We calculated the change in volume per atom and density of states near the Fermi level of 9 manganese-doped crystals with PBEsol, using VASP 6.6.1. The results are collected in the table.

```
crystal,crystal structure,defect,change in volume (%),DOS within 0.4 eV of the Fermi level (states/eV per atom)
Co,fcc,"Mn-doped, cell of 27 atoms",0.81,1.2
TaAlNiAg,F-43m,"Mn-doped, cell of 32 atoms",0.02,0.5
TiN,rock salt,"Mn-doped, cell of 32 atoms",-0.31,0.5
TiAl3,C2/m,"Mn-doped, cell of 24 atoms",-1.74,0.6
LaCoCuSi2,I-4m2,"Mn-doped, cell of 25 atoms",1.03,0.7
SrCuP,P6_3/mmc,"Mn-doped, cell of 24 atoms",0.92,0.3
Pt,fcc,"Mn-doped, cell of 27 atoms",-0.47,1.4
NiSi2,fluorite,"Mn-doped, cell of 24 atoms",-1.07,0.2
W2B,I4/mcm,"Mn-doped, cell of 24 atoms",-1.46,0.5
```

Sorting the crystals by change in volume per atom did not bring the density of states near the Fermi level into any clear order. Of the crystals in the table, Mn-doped Pt had the highest density of states near the Fermi level (1.4 states/eV per atom) and Mn-doped NiSi2 the lowest density of states near the Fermi level (0.2 states/eV per atom).